# Calculated density, effective hole mass and minimum direct gap of crystals of three elements

For 9 crystals of three elements, the density, effective hole mass and minimum direct gap were calculated with PBEsol using Quantum ESPRESSO, and the values are given below.

\begin{tabular}{lrrrr}
\hline
crystal & structure & density (g/cm³) & hole mass (mₑ) & minimum direct gap (eV) \\
\hline
CaCo2Se4 & spinel & 5.43 & 1.776 & 0.649 \\
ZnN2O6 & Pa-3 & 3.00 & 3.451 & 3.460 \\
La2TiO5 & Pnma & 5.55 & 2.117 & 3.563 \\
SrCa2F6 & P-3m1 & 3.68 & 2.394 & 7.201 \\
La4Y2O9 & C2/m & 6.45 & 1.740 & 3.914 \\
AlIn3P4 & Pm & 4.29 & 0.226 & 1.098 \\
SnSiO4 & Pnc2 & 5.96 & 1.891 & 2.508 \\
InTl2I3 & Cmmm & 7.16 & 0.321 & 1.226 \\
BaMg2Bi2 & P-3m1 & 5.99 & 0.107 & 0.513 \\
\hline
\end{tabular}

For ZnN2O6 an effective hole mass of 3.451 mₑ was obtained, the largest in the set, and for BaMg2Bi2 one of 0.107 mₑ, the smallest. A tendency is seen for the effective hole mass to rise with the minimum direct gap: a larger minimum direct gap mostly goes with a larger effective hole mass. An exception is found in La4Y2O9 and ZnN2O6: the minimum direct gap of La4Y2O9 is larger (3.914 eV against 3.460 eV), yet its effective hole mass is smaller (1.740 mₑ against 3.451 mₑ).